Calculated band gaps of crystals that contain oxygen

This table gives calculated values of band gaps for 9 crystals that contain oxygen. The calculations were done with vdW-DF-C09 in SIESTA 5.4.2. These calculations start from crystal structures that had been relaxed with another method, namely PBE. The mean atomic mass is fixed by the formula alone, so it does not depend on the calculations.

```
crystal,structure,band gap (eV),mean atomic mass (u)
SiGeO4,C2,4.1,27.45
ZrTiO4,P2/c,2.7,33.85
Sr2ZrTiO6,I4/m,2.6,41.03
LaLuAl2O6,Imm2,4.4,46.38
Sr2RuO4,I4/mmm,0.0,48.62
CrAuO2,R-3m,0.3,70.24
LaLuO3,I4/mcm,2.2,72.38
TaBiO4,P-4m2,1.1,75.65
NbPb2BiO6,P4/mmm,0.0,81.23
```

There is a tendency here: the higher the mean atomic mass, the smaller the band gap. It does not hold for every pair. Not every pair follows this. The band gap of TaBiO4 (1.1 eV) is larger than that of Sr2RuO4 (0.0 eV), even though TaBiO4 has a higher mean atomic mass, 75.65 u against 48.62 u.